# Formation energy and elastic constant C13 for a set of crystals that contain antimony

Here you find 8 crystals that contain antimony with their formation energy and elastic constant C13, all calculated with PBEsol using VASP.

```
crystal              formation energy (eV/atom)  C13 (GPa)
Ga5InSb6 (P3m1)                         −0.0992       23.1
Ga5SbAs2P2 (I-4m2)                      −0.2725       50.1
GaAlSb2 (P3m1)                          −0.1026       25.1
Cs5Sr2Sb3 (I4/mmm)                      −0.6037        9.4
In4SbP3 (R3m)                           −0.1262       33.7
GaIn2Sb3 (P3m1)                         −0.0731       26.0
Al2Ga2SbAs3 (P-4m2)                     −0.2651       47.7
KCdSb (P4/nmm)                          −0.3903       14.5
```

The formation energy and elastic constant C13 columns show no clear relation to each other. I split the table into the 3 crystals that contain indium and the remaining ones. Their mean formation energies are −0.0995 eV/atom and −0.3268 eV/atom.